### Computed values for crystals of space group C2/m: mean nearest-neighbour distance and density

The table lists the mean nearest-neighbour distance and density of 7 crystals of space group C2/m. All values were calculated with PBEsol in VASP.

```
crystal,mean nearest-neighbour distance (Å),density (g/cm³)
CrMoB8,1.83,4.95
CoNiB2,1.93,7.50
LaTa3O9,2.00,7.51
LaInAu2O4,2.07,8.74
Sr4MnPdO6,2.13,5.77
Co6Pd,2.42,9.87
Ru3Mo5,2.59,11.05
```

In most cases, a larger mean nearest-neighbour distance goes with a higher density. Exceptions may occur. Sr4MnPdO6 is an exception. Its mean nearest-neighbour distance is larger than that of LaTa3O9 (2.13 Å against 2.00 Å). Yet its density, 5.77 g/cm³, is lower than that of LaTa3O9, 7.51 g/cm³. Of all entries, the mean nearest-neighbour distance of Ru3Mo5 is largest (2.59 Å). That of CrMoB8 is smallest (1.83 Å).